Formation energy and Fermi velocity in a set of crystals of two elements

This table holds calculated formation energy and Fermi velocity for 15 crystals of two elements. The method was r2SCAN, run in the unnamed code.

```
crystal,formation energy (eV/atom),mean Fermi velocity (×10⁵ m/s)
ZrS (P4/nmm),-1.69,5.0
AlPd (CsCl type),-0.90,10.3
InS (wurtzite),-0.41,4.1
ThZn2 (P6/mmm),-0.30,3.5
CuPt3 (Cu3Au type),-0.14,4.2
GaCu2 (I4/mmm),-0.07,11.2
InP (NiAs type),-0.04,6.4
NiCu3 (Cmmm),0.02,4.8
CaCu2 (I4/mmm),0.04,5.8
NiRh2 (Immm),0.05,2.8
CdAs (NiAs type),0.12,7.7
ZnAl (P4/mmm),0.12,14.3
TiCu (R-3m),0.15,3.3
CuSn2 (CdI2 type),0.19,11.5
Ta3Ag (P2/m),0.26,3.8
```

Sorting by Fermi velocity does not sort by formation energy. In this set they seem unrelated. The highest formation energy belongs to Ta3Ag, with 0.26 eV/atom. The lowest formation energy belongs to ZrS, with −1.69 eV/atom.